### Crystals of space group Pm-3m: density, longitudinal speed of sound and mean nearest-neighbour distance

For 9 crystals of space group Pm-3m, the table gives the density, longitudinal speed of sound and mean nearest-neighbour distance obtained from LDA calculations in CP2K. With LDA, calculated volumes tend to be slightly too small, so the densities come out slightly too high.

```
crystal   density (g/cm³)  longitudinal speed of sound (km/s)  mean nearest-neighbour distance (Å)
Sc4CN3              4.344                               9.649                                 2.24
Cr3AlN              6.211                               8.484                                 2.03
Al4SbAs3            4.952                               4.737                                 2.67
In4SeS3             5.977                               3.937                                 2.80
Ti4C3N              5.285                              10.625                                 2.12
CdSn3S4             5.596                               4.470                                 2.81
Ti3CdC              6.198                               7.178                                 2.25
Cd3PbS4             6.742                               4.360                                 2.75
Ca3AsCl3            2.808                               5.509                                 2.81
```

In general, a higher longitudinal speed of sound goes with a smaller mean nearest-neighbour distance in this table. The tendency does not hold for Ca3AsCl3 and Cd3PbS4. Of the two, Ca3AsCl3 has the higher longitudinal speed of sound (5.509 km/s against 4.360 km/s), while its mean nearest-neighbour distance is larger: 2.81 Å against 2.75 Å. Of all entries, Ti4C3N shows the highest longitudinal speed of sound and In4SeS3 the lowest, with 10.625 km/s and 3.937 km/s respectively.